## Crystals that contain cobalt: elastic constant C12, elastic constant C44, Debye temperature and mean nearest-neighbour distance

Calculated values, PET-OMat-S in UPET 0.3.1: elastic constant C12, elastic constant C44, Debye temperature and mean nearest-neighbour distance for 10 crystals that contain cobalt, one row per crystal. These calculations don't tell me whether all of these crystals can actually be made. Some exist only on paper.

| crystal | C12 (GPa) | C44 (GPa) | elastic Debye temperature (K) | mean nearest-neighbour distance (Å) |
|---|---|---|---|---|
| CoSn (CsCl type) | 104 | 17 | 182 | 2.732 |
| ScCo (CsCl type) | 78 | 56 | 414 | 2.703 |
| Nb3Co (Pm-3n) | 87 | 56 | 408 | 2.621 |
| ScCo2 (cubic Laves) | 94 | 61 | 379 | 2.575 |
| TaCo (CsCl type) | 175 | 69 | 262 | 2.664 |
| HfCo2 (cubic Laves) | 128 | 80 | 341 | 2.565 |
| SmCoPF (P4/nmm) | 71 | 91 | 434 | 2.357 |
| CoNi2WSi8 (P4mm) | 109 | 98 | 490 | 2.339 |
| Zr3Co3SiGe2 (P-6) | 102 | 110 | 416 | 2.543 |
| CoIrRu (I4mm) | 64 | 212 | 472 | 2.594 |

The elastic constant C44 of CoIrRu, 212 GPa, is the highest elastic constant C44 here, while that of CoSn, 17 GPa, is the lowest elastic constant C44. On the whole the mean nearest-neighbour distance falls as the elastic constant C44 rises, with some exceptions. CoIrRu and SmCoPF do not fit the trend: elastic constant C44 212 GPa against 91 GPa, yet mean nearest-neighbour distance 2.594 Å against 2.357 Å, so the mean nearest-neighbour distance of CoIrRu is larger.